Calculations with PBE+U in VASP gave the formation energy and maximum atomic spin moment listed here for 6 crystals that contain lithium.

```
crystal	formation energy (eV/atom)	max. spin moment of an atom (μB)
LiCrTl2F6 (Fm-3m)	-2.70	2.9
LiCr2PbF9 (C2/c)	-2.99	2.9
Li3ZnFe4O8 (P-1)	-1.85	4.3
LiV4Cd3O12 (R-3)	-2.07	1.0
Li2InNiF7 (Imma)	-2.76	1.8
Li2Ni3MoO8 (P6_3mc)	-1.62	1.5
```

The maximum atomic spin moment and the formation energy show no clear relation in this table. Of all entries, Li2Ni3MoO8 has the highest formation energy (-1.62 eV/atom) and LiCr2PbF9 the lowest (-2.99 eV/atom). The mean formation energy is -1.85 eV/atom for the 3 crystals that contain oxygen and -2.82 eV/atom for the others.